Volume per atom and density of crystals of three elements, calculated values

For 14 crystals of three elements, the volume per atom and density were computed with PBE in VASP. The table shows them. The mean atomic mass is not an output of the calculations but is fixed by the formula.

```
crystal            volume per atom (Å³)  mean atomic mass (u)  density (g/cm³)
NbVP2 (Imm2)                      14.69                 51.45            5.815
MgZr11Si8 (P4/m)                  18.68                 62.62            5.566
Ni3IrSi8 (P4/mmm)                 13.92                 49.41            5.895
CrMoB2 (I4_1md)                    9.43                 42.39            7.462
Pb4Se3S (Pm-3m)                   29.40                137.22            7.751
Li2Au3Sn (C2/m)                   17.84                120.58           11.224
Ni5CuSe6 (R-3)                    15.79                 69.24            7.282
Fe2Ni3Pt3 (P-4m2)                 13.14                109.13           13.791
WMoC (R3m)                        12.47                 97.27           12.956
EuMnSb2 (I4/mmm)                  25.68                112.60            7.281
LaZr3Si4 (Pm)                     19.65                 65.62            5.545
Ti2RuMo (P2/m)                    15.33                 73.19            7.926
LiTaS3 (R3c)                      19.34                 56.81            4.878
TiNbO4 (Imm2)                     18.47                 34.13            3.069
```

Of the crystals in the table, Fe2Ni3Pt3 has the highest density, 13.791 g/cm³, and TiNbO4 the lowest density, 3.069 g/cm³. There is a tendency for the density to be higher in crystals whose mean atomic mass is higher. Not every pair follows the tendency. LaZr3Si4 has a higher mean atomic mass than CrMoB2 (65.62 u against 42.39 u), yet its density of 5.545 g/cm³ is lower than the 7.462 g/cm³ of CrMoB2. The heavier atoms of LaZr3Si4 are outweighed by the room they take up: 19.65 Å³ per atom, against 9.43 Å³ for CrMoB2. Because density is mean atomic mass divided by volume per atom, LaZr3Si4 ends up the less dense crystal.